Results for crystals that contain oxygen: densities of states near the Fermi level

For this table we calculated the densities of states near the Fermi level of 11 crystals that contain oxygen, using LDA as implemented in PySCF. Structure relaxation was done in an earlier step, using PBEsol. The mean atomic mass is not a calculated result. It follows directly from the formula.

```
crystal           structure  DOS within 0.2 eV of the Fermi level (states/eV per atom)  mean atomic mass (u)
Sc2MoN2O2             P-6m2                                                      0.427                 35.12
FeO                P4_2/mmc                                                      0.992                 35.92
FeO               NiAs type                                                      0.600                 35.92
FeO               rock salt                                                      0.613                 35.92
SrNbO3     cubic perovskite                                                      0.229                 45.70
Ba2MnFeO6            P4/mmm                                                      0.349                 48.14
BaO2               fluorite                                                      2.958                 56.44
YbZrWO6                P4mm                                                      0.593                 60.46
BiFeO3                  R3c                                                      0.588                 62.56
WO2                P4_2/mnm                                                      0.242                 71.95
TlCuO2             P6_3/mmc                                                      0.627                 74.98
```

In this table, density of states near the Fermi level and mean atomic mass do not appear to be related in any clear way.